For 11 point defects in crystals that contain titanium I computed defect formation energy, density of states near the Fermi level and outward shift of the neighbours at the r2SCAN+D3(BJ) level in the unnamed plane-wave code. The table gives the values.

```
crystal     crystal structure                                               defect  defect formation energy (eV)  DOS within 0.4 eV of the Fermi level (states/eV per atom)  mean outward shift of neighbours (Å)
TiMoTe2Se2               P3m1          Te vacancy (next to 3 Ti), cell of 23 atoms                          0.83                                                      0.206                                  0.29
Hf4TiSe8S2               P3m1           Se vacancy (site 3 of 8), cell of 44 atoms                          4.09                                                      0.212                                  0.30
Ti3CN2                  P-3m1           Ti vacancy (next to 6 N), cell of 23 atoms                          4.39                                                      0.231                                  0.08
TiPt2SnSe8               P3m1    Ti-on-Pt antisite (site 1 of 2), cell of 36 atoms                         -1.79                                                      0.237                                  0.06
TiTaMo2S8                Pmm2  S vacancy (next to 2 Mo and 1 Ti), cell of 23 atoms                          2.47                                                      0.391                                  0.16
ZrTi2N3                I4/mmm  N vacancy (next to 2 Ti and 4 Zr), cell of 29 atoms                          3.49                                                      0.402                                  0.02
TiNbS4                  P-6m2                  Ti-on-Nb antisite, cell of 24 atoms                         -0.26                                                      0.406                                 -0.03
Ti3Al8W                  Amm2    Al-on-Ti antisite (site 3 of 3), cell of 36 atoms                          1.63                                                      0.462                                 -0.02
ZrTiH2                   Pmmm                  Zr-on-Ti antisite, cell of 32 atoms                         -0.07                                                      0.525                                  0.12
Ti8C5                    R-3m            C vacancy (site 1 of 3), cell of 25 atoms                          0.88                                                      0.567                                  0.06
Zr3TiTe7Se               P3m1    Ti-on-Te antisite (site 6 of 7), cell of 36 atoms                          3.77                                                      0.574                                 -0.08
```

The largest outward shift of the neighbours in the table belongs to the Se vacancy in Hf4TiSe8S2 (0.30 Å), the smallest to the Ti-on-Te antisite in Zr3TiTe7Se (-0.08 Å). Crystals with a higher density of states near the Fermi level mostly have a smaller outward shift of the neighbours. This does not hold for the Zr-on-Ti antisite in ZrTiH2 and the N vacancy in ZrTi2N3. Although the Zr-on-Ti antisite in ZrTiH2 has the higher density of states near the Fermi level (0.525 states/eV per atom against 0.402 states/eV per atom), its outward shift of the neighbours of 0.12 Å is larger than that of the N vacancy in ZrTi2N3, 0.02 Å.

The pure elements serve as the source and sink of exchanged atoms, and the defects are neutral.